## Films that contain germanium: computed minimum direct gap, ionisation energy, surface energy relative to the bulk and H2 and electron affinity

This entry collects minimum direct gap, ionisation energy, surface energy relative to the bulk and H2 and electron affinity of 9 films that contain germanium, each obtained with PBE in VASP 6.6.1.

```
crystal         crystal structure              film  minimum direct gap (eV)  ionisation energy (eV)  surface energy against bulk and H2 (J/m²)  electron affinity (eV)
GeSn(110)             zinc blende  10.8 Å, H-capped                    0.285                    4.49                                       0.43                    4.21
Si2Ge(001)                   C2/m  22.5 Å, H-capped                    0.544                    4.36                                       0.35                    3.82
Si2GeSn3(010)                Imm2   4.3 Å, H-capped                    0.603                    4.51                                       0.31                    3.90
Si2Ge3Sn(100)               I-4m2   8.2 Å, H-capped                    0.880                    4.41                                       0.25                    3.53
Ge3Sn(100)                 Pmn2_1   8.4 Å, H-capped                    1.153                    4.73                                       0.34                    3.58
SiGe2Sn(11-20)                R3m   8.4 Å, H-capped                    1.161                    4.58                                       0.22                    3.64
SiGe3(11-20)                  R3m   6.0 Å, H-capped                    1.496                    4.68                                       0.26                    3.33
SiGeSn2(110)                 C2/m   6.1 Å, H-capped                    1.655                    5.14                                       0.48                    3.57
SiGe(100)                    Pmma   4.0 Å, H-capped                    2.168                    5.05                                       0.20                    2.92
```

The electron affinity tends to run against the minimum direct gap: a larger minimum direct gap usually comes with a smaller electron affinity. Compare SiGe2Sn(11-20) with Si2Ge3Sn(100): the minimum direct gap is 1.161 eV against 0.880 eV, while the electron affinity is 3.64 eV against 3.53 eV, so the electron affinity of SiGe2Sn(11-20) is larger despite its larger minimum direct gap. Among these crystals, the largest electron affinity belongs to GeSn(110) and the smallest electron affinity to SiGe(100). Averaged over the 6 crystals that contain tin, the electron affinity is 3.74 eV, compared with 3.36 eV for the rest.